The values in this table come from PBE+rVV10L calculations in VASP and cover the electron affinity, minimum direct gap and ionisation energy of 7 sheets that contain tellurium. All calculations use structures relaxed beforehand with PBE+D3(BJ).

| crystal | form | electron affinity (eV) | minimum direct gap (eV) | ionisation energy (eV) |
|---|---|---|---|---|
| BiSb3Te4Se2 | single layer | 4.348 | 0.981 | 5.02 |
| Ga4TeSe3 | 2 layers | 4.241 | 1.283 | 5.44 |
| Bi2TeSe2 | turned 180°, Se over Bi | 4.780 | 0.773 | 5.53 |
| WTeSe | 4 layers | 3.518 | 1.397 | 4.12 |
| BiSbTe2Se | 2 layers | 4.516 | 0.486 | 4.94 |
| GaTe | 2 layers | 3.725 | 1.246 | 4.92 |
| BiSbTe3 | single layer | 4.314 | 1.032 | 5.11 |

Crystals with a larger electron affinity mostly have a smaller minimum direct gap. Ga4TeSe3 departs from this tendency: its electron affinity is larger than that of GaTe (4.241 eV against 3.725 eV), yet its minimum direct gap is larger (1.283 eV against 1.246 eV). For the 4 crystals that contain bismuth, the mean electron affinity comes to 4.489 eV. The remaining crystals average 3.828 eV.